### Silicon vacancies in crystals that contain oxygen: maximum shift of a host atom and outward shift of the neighbours

For 10 silicon vacancies in crystals that contain oxygen I calculated the maximum shift of a host atom and outward shift of the neighbours with SevenNet-l3i5, using SevenNet 0.13.0, and collected the results in the table below.

| crystal | crystal structure | defect | max. shift of a host atom (Å) | mean outward shift of neighbours (Å) |
|---|---|---|---|---|
| ZnSiO3 | C2/m | Si vacancy, cell of 29 atoms | 1.0 | 0.244 |
| YTaSi2O8 | I-4 | Si vacancy (site 1 of 2), cell of 23 atoms | 0.3 | 0.239 |
| TiSi3O8 | P2/m | Si vacancy (site 1 of 2), cell of 47 atoms | 0.2 | 0.159 |
| SiO2 | P4_2/mnm | Si vacancy, cell of 23 atoms | 0.2 | 0.156 |
| ZrHfSi2O8 | I-4 | Si vacancy (site 1 of 2), cell of 23 atoms | 0.2 | 0.154 |
| Zn2SiO4 | I-42d | Si vacancy, cell of 27 atoms | 0.2 | 0.138 |
| MgSiO3 | C2/m | Si vacancy, cell of 29 atoms | 0.4 | 0.124 |
| Si2GeO6 | C2 | Si vacancy, cell of 35 atoms | 0.3 | −0.052 |
| TiSiO4 | F-43m | Si vacancy, cell of 23 atoms | 0.2 | −0.212 |
| TiSi2O6 | C222 | Si vacancy, cell of 35 atoms | 1.2 | −0.287 |

The outward shift of the neighbours ranges from −0.287 Å for the Si vacancy in TiSi2O6 up to 0.244 Å for the Si vacancy in ZnSiO3. Sorting by outward shift of the neighbours doesn't put the maximum shift of a host atom values in any recognisable order for this table. Among the 3 crystals that contain titanium, the mean outward shift of the neighbours is −0.113 Å. The remaining crystals give 0.143 Å.